**Calculated mean nearest-neighbour distance and formation energy of crystals of space group P3m1**

We calculated the mean nearest-neighbour distance and formation energy of 17 crystals of space group P3m1 at the AM05 level with SIESTA. The values are listed in the table below. The mean atomic mass listed in the table is not a calculated quantity but follows directly from the chemical formula.

| crystal | mean atomic mass (u) | mean nearest-neighbour distance (Å) | formation energy (eV/atom) |
|---|---|---|---|
| AuSbSe2 | 119.2 | 2.619 | 0.1920 |
| ZnCdPbSe3 | 103.7 | 2.609 | -0.4361 |
| AgRhRu2 | 103.2 | 2.613 | 0.1658 |
| Ga3InSb3As | 95.5 | 2.622 | -0.1245 |
| ZnCd2HgSe2S2 | 89.1 | 2.508 | -0.4988 |
| In3SbP2 | 88.0 | 2.607 | -0.1271 |
| CdCuS2 | 60.0 | 2.334 | -0.2492 |
| TaSiC2 | 58.3 | 1.969 | 0.0161 |
| RbTlSnF6 | 58.1 | 2.231 | -2.4687 |
| Ga3InAsN3 | 55.1 | 2.053 | -0.2135 |
| NbMoN2 | 54.2 | 2.182 | -1.0238 |
| NbMoCN | 53.7 | 2.191 | -0.6118 |
| NbSiC2 | 36.3 | 1.970 | 0.0521 |
| Zn4SiGeO8 | 35.0 | 1.824 | -1.6897 |
| Ti3V3Si2C4 | 33.4 | 2.146 | -0.7834 |
| ZnSiN2 | 30.4 | 1.783 | -0.7286 |
| ZnBeO2 | 26.6 | 1.727 | -1.9926 |

- Ga3InSb3As shows the largest mean nearest-neighbour distance of all entries, 2.622 Å. At the other end of the range lies ZnBeO2, with 1.727 Å.
- On the whole, the mean nearest-neighbour distance tends to be larger where the mean atomic mass is higher.
- TaSiC2 and NbMoCN provide a counterexample. The mean atomic mass of TaSiC2 is higher (58.3 u against 53.7 u), but the mean nearest-neighbour distance of TaSiC2 is smaller (1.969 Å against 2.191 Å).
- The same departure from the trend is seen for ZnCdPbSe3 and Ga3InSb3As: the mean atomic mass is higher for ZnCdPbSe3 (103.7 u) than for Ga3InSb3As (95.5 u), but the mean nearest-neighbour distance of ZnCdPbSe3 (2.609 Å) is smaller than that of Ga3InSb3As (2.622 Å).